Below are the density of states near the Fermi level and work function of 10 films with (110) faces, all calculated with LDA in SIESTA 5.4.2. All structures had been relaxed beforehand with PBEsol.

| crystal | crystal structure | film | DOS within 0.2 eV of the Fermi level (states/eV per atom) | work function (eV) |
|---|---|---|---|---|
| Fe(110) | bcc | 13.8 Å | 1.062 | 4.911 |
| PtIrSiGe(110) | Pmc2_1 | 9.3 Å | 0.446 | 4.813 |
| Li2AgGe(110) | Heusler | 4.4 Å | 0.458 | 3.084 |
| NiPtSi(110) | half-Heusler | 9.7 Å | 0.426 | 5.192 |
| ZrSi(110) | Cmcm | 13.9 Å | 0.616 | 2.506 |
| TiAlCo2(110) | P4/mmm | 8.3 Å | 0.462 | 4.423 |
| Al4Ni3Pt(110) | P4/mmm | 4.1 Å | 0.659 | 4.873 |
| VNi2(110) | Immm | 6.1 Å | 0.964 | 4.929 |
| AlGaCo2(110) | P4/mmm | 8.0 Å | 0.738 | 4.948 |
| Ti2N(110) | I4_1/amd | 4.4 Å | 1.244 | 2.938 |

- In terms of density of states near the Fermi level, the range runs from 0.426 states/eV per atom for NiPtSi(110) up to 1.244 states/eV per atom for Ti2N(110).
- I can't see any clear relation between the work function and the density of states near the Fermi level in this table.
- Take Fe(110) and Al4Ni3Pt(110). Their work function is almost equal (4.911 eV against 4.873 eV), while their density of states near the Fermi level differs clearly (1.062 states/eV per atom against 0.659 states/eV per atom).